I calculated the mean nearest-neighbour distance and formation energy for 11 crystals of space group P-4m2 that contain oxygen with r2SCAN, using VASP 6.6.1, and list the results below. I did not calculate the mean atomic mass. It follows from the chemical formula. The calculations do not establish that each of these crystals can be made, and some of them are purely hypothetical.

\begin{tabular}{lrrr}
\hline
crystal & mean atomic mass (u) & mean nearest-neighbour distance (Å) & formation energy (eV/atom) \\
\hline
MgHg3O4 & 86.26 & 2.16 & -0.88 \\
Ba3Ca3AlBiO2 & 80.02 & 2.73 & -1.50 \\
Ba3Sr3GaBiO2 & 98.56 & 2.82 & -1.56 \\
MgCd3O4 & 53.19 & 2.12 & -1.59 \\
MgZn3O4 & 35.56 & 1.97 & -1.97 \\
HfVMo2O8 & 45.78 & 1.97 & -2.57 \\
LaNbO4 & 49.30 & 2.15 & -3.12 \\
YNbO4 & 40.97 & 2.09 & -3.27 \\
ZrTi3O8 & 30.23 & 1.94 & -3.45 \\
Hf3VO8 & 59.53 & 2.01 & -3.48 \\
Hf3TiO8 & 59.28 & 2.01 & -3.69 \\
\hline
\end{tabular}

Ba3Sr3GaBiO2 has the largest mean nearest-neighbour distance in the table, at 2.82 Å, and ZrTi3O8 the smallest, at 1.94 Å. I see a general tendency for mean atomic mass and mean nearest-neighbour distance to increase together. The tendency does not hold for Hf3VO8 and LaNbO4. Although Hf3VO8 has the higher mean atomic mass, 59.53 u compared with 49.30 u, its mean nearest-neighbour distance of 2.01 Å is smaller than the 2.15 Å of LaNbO4. I find a steady increase in mean nearest-neighbour distance as one element moves down its group: MgZn3O4 1.97 Å, MgCd3O4 2.12 Å, MgHg3O4 2.16 Å.